Values of formation energy and volume per atom in crystals that contain aluminium

The table below lists the formation energy and volume per atom of 10 crystals that contain aluminium, all calculated with RPBE in SIESTA 5.4.2.

| crystal | structure | formation energy (eV/atom) | volume per atom (Å³) |
|---|---|---|---|
| AlN | wurtzite | -1.412 | 10.750 |
| La3AlN | Pm-3m | -0.777 | 27.266 |
| ScAlO3 | C2/m | -3.108 | 11.719 |
| MgAl2S4 | spinel | -1.167 | 19.785 |
| ScAlO3 | R3c | -3.105 | 10.197 |
| Al11In | Amm2 | 0.069 | 17.503 |
| NbAl2 | P6/mmm | -0.233 | 16.651 |
| AlGaO3 | R3m | -2.217 | 10.087 |
| ScAlN2 | Pna2_1 | -1.537 | 12.569 |
| Al2Cu | P-3m1 | -0.102 | 14.891 |

On the whole, the volume per atom goes up with the formation energy: where the formation energy is higher, the volume per atom is mostly larger too. The tendency does not hold for Al2Cu and MgAl2S4. Although Al2Cu has a higher formation energy (-0.102 eV/atom against -1.167 eV/atom), its volume per atom (14.891 Å³) is smaller than that of MgAl2S4 (19.785 Å³).

Al11In has the highest formation energy in the table, at 0.069 eV/atom. The lowest formation energy belongs to ScAlO3 (C2/m), at -3.108 eV/atom. The 3 crystals that contain oxygen have a mean formation energy of -2.810 eV/atom, the others one of -0.737 eV/atom. The volumes from RPBE are usually a little larger than measured, which puts the densities a little too low.